The table lists densities of states near the Fermi level for 14 crystals that contain scandium, calculated with WC in FLEUR. The geometries come from an earlier relaxation with PBEsol. The mean atomic mass is derived from the formula alone.

```
crystal             DOS within 0.2 eV of the Fermi level (states/eV per atom)  mean atomic mass (u)
ScCo2Si2 (I4/mmm)                                                        0.50                 43.80
ScH2 (fluorite)                                                          0.24                 15.66
Sc2V2CuPd (P4/mmm)                                                       0.84                 60.29
Sc2V2CuIr (P4/mmm)                                                       0.81                 74.59
ScAg (CsCl type)                                                         0.84                 76.41
ScVMo2 (P2/m)                                                            1.01                 71.95
Sc2SiGe (Amm2)                                                           0.51                 47.66
Sc4Te2Se (R-3m)                                                          0.98                 73.43
ScAs (P6_3/mmc)                                                          0.07                 59.94
La3ScN (Pm-3m)                                                           1.11                 95.14
Sc3InN (Pm-3m)                                                           0.46                 52.74
ScN (rock salt)                                                          0.03                 29.48
Sc3AlN (Pm-3m)                                                           0.46                 35.17
ScZrCo4 (F-43m)                                                          1.05                 61.99
```

Density of states near the Fermi level ranges from 0.03 states/eV per atom for ScN to 1.11 states/eV per atom for La3ScN. Crystals with a higher mean atomic mass mostly have a higher density of states near the Fermi level as well. ScAg and ScZrCo4 break the pattern. The mean atomic mass of ScAg is higher (76.41 u against 61.99 u), but its density of states near the Fermi level is lower (0.84 states/eV per atom against 1.05 states/eV per atom). For Sc2V2CuPd and ScAs, mean atomic mass is nearly equal (60.29 u against 59.94 u), while density of states near the Fermi level differs clearly (0.84 states/eV per atom against 0.07 states/eV per atom).